The formation energy, static permittivity and birefringence given here for 12 crystals of 5 elements were obtained by calculation, using PBEsol as implemented in VASP.

| crystal | structure | formation energy (eV/atom) | static relative permittivity | birefringence, extraordinary less ordinary index |
|---|---|---|---|---|
| BaSrNbAlO6 | F-43m | -3.120 | 26.9 | 0.0000 |
| MgTiZnSnO6 | R3 | -2.327 | 18.0 | -0.2137 |
| KBe2BO3F2 | R-3c | -2.883 | 5.7 | -0.0916 |
| NaLiGeTeO6 | R3 | -1.668 | 8.8 | -0.2357 |
| CsRbLiInCl6 | F-43m | -1.697 | 12.8 | 0.0000 |
| KBaZrNbO6 | F-43m | -3.049 | 117.7 | 0.0000 |
| LuScAlInO6 | R3 | -2.943 | 15.1 | -0.0680 |
| BaSrH3NO6 | P-6 | -1.666 | 9.6 | -0.0676 |
| ZrTiSnPbO6 | R3m | -2.471 | 75.9 | -0.1508 |
| ZrHfSiGeO8 | I-4m2 | -2.958 | 13.5 | 0.0843 |
| BaSrTaAlO6 | F-43m | -3.175 | 24.5 | 0.0000 |
| Cs2CdSeSO6 | R3m | -1.480 | 8.4 | -0.1374 |

KBaZrNbO6 has the highest static permittivity in this set, 117.7, while KBe2BO3F2 has the lowest, 5.7. Looking at the static permittivity and the formation energy side by side, one tends to fall as the other rises. CsRbLiInCl6 and KBe2BO3F2 go against this tendency. The static permittivity of CsRbLiInCl6 (12.8) is higher than that of KBe2BO3F2 (5.7), yet its formation energy (-1.697 eV/atom) is higher than the formation energy of KBe2BO3F2 (-2.883 eV/atom). Likewise, ZrTiSnPbO6 has a higher static permittivity than ZrHfSiGeO8 (75.9 and 13.5), yet the formation energy of ZrTiSnPbO6 (-2.471 eV/atom) is higher than the formation energy of ZrHfSiGeO8 (-2.958 eV/atom). If the table is split into the 3 crystals that contain zirconium and the rest, the mean static permittivity is 69.0 for the first group and 14.4 for the second.